Listed here are 11 crystals of space group C2/c that contain oxygen together with their volume per atom, minimum direct gap and density, each obtained from an r2SCAN calculation in the unnamed code.

| crystal | volume per atom (Å³) | minimum direct gap (eV) | density (g/cm³) |
|---|---|---|---|
| LuBiO4 | 12.72 | 1.06 | 9.75 |
| BiO2 | 14.29 | 1.75 | 9.34 |
| AgBiO2 | 15.69 | 1.84 | 9.23 |
| LaBiO4 | 14.86 | 1.50 | 7.67 |
| NaBiO2 | 15.53 | 1.54 | 7.06 |
| SbO2 | 12.88 | 2.90 | 6.61 |
| AsO2 | 10.44 | 2.69 | 5.67 |
| Ge2SnO6 | 13.29 | 3.16 | 5.00 |
| ScAlO3 | 9.42 | 4.52 | 4.23 |
| MgTeH2O5 | 11.86 | 3.22 | 3.64 |
| K2CO3 | 15.50 | 4.61 | 2.47 |

As a rule, though with exceptions, a crystal whose minimum direct gap is larger has a lower density. Compare BiO2 with LaBiO4. The former has the larger minimum direct gap, 1.75 eV against 1.50 eV, but its density is higher, 9.34 g/cm³ against 7.67 g/cm³. Averaged over the 5 crystals that contain bismuth, the density is 8.61 g/cm³, against 4.60 g/cm³ for the rest.